The table lists the electron affinity, maximum atomic spin moment and ionisation energy of 8 sheets that contain chromium, all calculated with PBE+D3(BJ) in VASP 6.6.1.

```json
[
  {"crystal": "CrSiTe3", "form": "single layer", "electron affinity (eV)": 4.5, "max. spin moment of an atom (μB)": 3.024, "ionisation energy (eV)": 4.8},
  {"crystal": "CrBr2", "form": "2 layers", "electron affinity (eV)": 4.4, "max. spin moment of an atom (μB)": 3.676, "ionisation energy (eV)": 4.7},
  {"crystal": "CrMoGe2Te6", "form": "single layer", "electron affinity (eV)": 4.8, "max. spin moment of an atom (μB)": 3.075, "ionisation energy (eV)": 4.9},
  {"crystal": "Mn2CrO6", "form": "2 layers", "electron affinity (eV)": 7.2, "max. spin moment of an atom (μB)": 2.808, "ionisation energy (eV)": 7.2},
  {"crystal": "TiCrI6", "form": "single layer", "electron affinity (eV)": 4.7, "max. spin moment of an atom (μB)": 3.117, "ionisation energy (eV)": 4.8},
  {"crystal": "CrI2", "form": "single layer", "electron affinity (eV)": 4.3, "max. spin moment of an atom (μB)": 3.683, "ionisation energy (eV)": 4.4},
  {"crystal": "Cr2SiGeTe6", "form": "2 layers", "electron affinity (eV)": 4.6, "max. spin moment of an atom (μB)": 3.025, "ionisation energy (eV)": 4.9},
  {"crystal": "CrGeTe3", "form": "single layer", "electron affinity (eV)": 4.6, "max. spin moment of an atom (μB)": 3.015, "ionisation energy (eV)": 4.8}
]
```

Of all entries, CrI2 shows the largest maximum atomic spin moment and Mn2CrO6 the smallest maximum atomic spin moment. The ionisation energy and the maximum atomic spin moment tend to move in opposite directions: a higher ionisation energy usually comes with a smaller maximum atomic spin moment. Compare CrMoGe2Te6 with CrGeTe3: a higher ionisation energy for CrMoGe2Te6 (4.9 eV against 4.8 eV) comes with a larger maximum atomic spin moment (3.075 μB against 3.015 μB). For the maximum atomic spin moment, the mean is 3.035 μB over the 4 crystals that contain tellurium and 3.321 μB over all others.